# Films that contain magnesium: ionisation energy, minimum direct gap and electron affinity

This table gives the ionisation energy, minimum direct gap and electron affinity of 9 films that contain magnesium as calculated with PBEsol+D3(BJ) in GPAW 26.7.0. The geometries come from a prior relaxation with r2SCAN, a method other than the one used for the properties.

```
crystal           crystal structure    film  ionisation energy (eV)  minimum direct gap (eV)  electron affinity (eV)
MgHg2S3(11-20)                 P3m1   8.2 Å                    5.94                     1.34                    4.60
MgHg2Te2S(11-20)               P3m1   6.7 Å                    5.37                     1.11                    4.26
MgZnSe2(10-10)                 R-3m   7.7 Å                    5.12                     0.51                    4.63
Mg2Ge(111)             antifluorite  14.7 Å                    3.29                     0.83                    2.94
NaMgF3(001)                    Pnma  10.7 Å                    7.99                     5.99                    2.01
MgTe(110)                 rock salt  16.7 Å                    4.77                     0.53                    4.33
Mg2Zn4Te3S3(010)                 Cm   6.2 Å                    5.88                     2.57                    3.48
MgZnO2(001)                I4_1/amd  10.6 Å                    4.51                     2.84                    3.10
MgBeSe2(11-20)                 P3m1   5.8 Å                    5.86                     2.89                    3.01
```

Of all crystals in the table, NaMgF3(001) has the largest minimum direct gap, at 5.99 eV, and MgZnSe2(10-10) the smallest, at 0.51 eV. As a rule, where the electron affinity is larger, the minimum direct gap is smaller. Mg2Zn4Te3S3(010) and Mg2Ge(111) go against this tendency: Mg2Zn4Te3S3(010) has the larger electron affinity (3.48 eV against 2.94 eV), yet its minimum direct gap is larger, 2.57 eV against 0.83 eV.